## Formation energy and band gap of crystals that contain gallium

Calculations with PBE, performed in Quantum ESPRESSO, provide the formation energy and band gap of the 9 crystals that contain gallium gathered in the following table. The mean atomic mass is not a result of the calculations but follows directly from the chemical formula.

| crystal | structure | formation energy (eV/atom) | mean atomic mass (u) | band gap (eV) |
|---|---|---|---|---|
| AlGaIn2As4 | P3m1 | -0.2918 | 78.3 | 0.00 |
| AlGa5Sb5N | Cm | -0.0004 | 83.2 | 0.00 |
| Ti3Ga | P4/mmm | -0.2239 | 53.3 | 0.00 |
| AlGa2Sb2N | I-4m2 | 0.1496 | 70.7 | 0.00 |
| Al2Ga3Sb2As2P | Cm | -0.2947 | 68.7 | 0.33 |
| Al6GaSbAs6 | Imm2 | -0.4074 | 57.4 | 0.96 |
| Al2Ga3AsP4 | R3m | -0.4838 | 46.2 | 1.33 |
| Al5GaAsP5 | Pmm2 | -0.5723 | 36.2 | 1.45 |
| GaAl3N4 | P6_3mc | -1.1513 | 25.8 | 3.38 |

In most cases, a crystal with a higher formation energy than another has a smaller band gap.